This table holds calculated surface energy and mean nearest-neighbour distance for 14 films that contain platinum. The calculations used MEAM as implemented in LAMMPS.

| crystal | crystal structure | film | surface energy (J/m²) | mean nearest-neighbour distance (Å) |
|---|---|---|---|---|
| Cu2Pt(010) | P2_1/m | 4.1 Å | 1.710 | 2.47 |
| Ni3Pt2(001) | C2/m | 8.3 Å | 2.041 | 2.48 |
| NiPt(11-20) | WC type | 8.0 Å | 2.030 | 2.50 |
| Cu4Pt(001) | Immm | 13.2 Å | 1.370 | 2.53 |
| Cu5Pt(010) | Cmmm | 16.1 Å | 1.274 | 2.56 |
| CuPt(10-11) | R-3m | 6.9 Å | 1.691 | 2.57 |
| FePt(110) | P4/mmm | 7.6 Å | 2.761 | 2.59 |
| CoPt(11-20) | R-3m | 9.3 Å | 2.297 | 2.59 |
| AlPt(110) | CsCl type | 8.7 Å | 1.860 | 2.63 |
| PtMo(100) | Pmma | 9.0 Å | 2.286 | 2.68 |
| VPt2(010) | Immm | 9.4 Å | 2.702 | 2.68 |
| Pt2Mo(001) | Immm | 16.7 Å | 2.653 | 2.71 |
| TiPt8(001) | I4/mmm | 7.9 Å | 2.520 | 2.73 |
| TiPt(100) | Pmma | 4.6 Å | 2.748 | 2.82 |

In most cases, the mean nearest-neighbour distance is larger where the surface energy is higher. Ni3Pt2(001) has a higher surface energy than CuPt(10-11) (2.041 J/m² against 1.691 J/m²). Its mean nearest-neighbour distance is nevertheless smaller: 2.48 Å against 2.57 Å. Likewise, FePt(110) has a higher surface energy than TiPt8(001) (2.761 J/m², 2.520 J/m²), and still its mean nearest-neighbour distance of 2.59 Å is smaller than the 2.73 Å found for TiPt8(001). The 4 crystals that contain copper have a mean surface energy of 1.511 J/m², the others one of 2.390 J/m². FePt(110) has the highest surface energy in the table (2.761 J/m²), and Cu5Pt(010) has the lowest surface energy (1.274 J/m²).